**The maximum atomic spin moment, mean nearest-neighbour distance and work function of films that contain tungsten from calculation**

The calculations used PBEsol as implemented in GPAW. They were carried out for 11 films that contain tungsten. The table gives the resulting maximum atomic spin moment, mean nearest-neighbour distance and work function.

```
crystal        crystal structure                     film  max. spin moment of an atom (μB)  mean nearest-neighbour distance (Å)  work function (eV)
CrW2Sn6(0001)                  –    7 Å, W at the surface                             3.019                               2.8050                 4.4
Fe3W(111)             Cu3Au type                    6.2 Å                             1.540                               2.4966                 5.3
VWSi4(0001)                    –    9 Å, V at the surface                             0.698                               2.4878                 4.2
VW2Si6(010)                 Immm                    3.9 Å                             0.773                               2.4874                 4.4
Mn2AlW(110)              Heusler                    4.1 Å                             1.725                               2.4440                 4.9
Co3W(0001)              P6_3/mmc                    8.1 Å                             0.610                               2.4346                 5.3
CoWSi(110)                     –    8 Å, W at the surface                             0.266                               2.3129                 5.2
Co3W2Si4(111)                  –    9 Å, W at the surface                             0.343                               2.3076                 4.4
NbWMo3C5(010)                  –  14 Å, Nb at the surface                             0.274                               2.1507                 4.0
TaWMo3C5(010)                  –  14 Å, Ta at the surface                             0.345                               2.1502                 4.4
VWMo3C5(010)                   –   14 Å, V at the surface                             0.675                               2.1193                 4.2
```

The mean nearest-neighbour distance and the maximum atomic spin moment tend to rise together. This holds for most, though not necessarily all, entries. CoWSi(110) does not fit this pattern when set beside VWMo3C5(010). Its mean nearest-neighbour distance is larger, 2.3129 Å against 2.1193 Å. Its maximum atomic spin moment is smaller, 0.266 μB against 0.675 μB.

A further exception involves VWSi4(0001) and Mn2AlW(110). The mean nearest-neighbour distance is 2.4878 Å for VWSi4(0001) and 2.4440 Å for Mn2AlW(110). So VWSi4(0001) has the larger mean nearest-neighbour distance. Its maximum atomic spin moment of 0.698 μB is nevertheless smaller than the 1.725 μB of Mn2AlW(110). Compare Mn2AlW(110) with Co3W(0001). Their mean nearest-neighbour distances nearly match, 2.4440 Å against 2.4346 Å. Their maximum atomic spin moments, 1.725 μB and 0.610 μB, are clearly apart.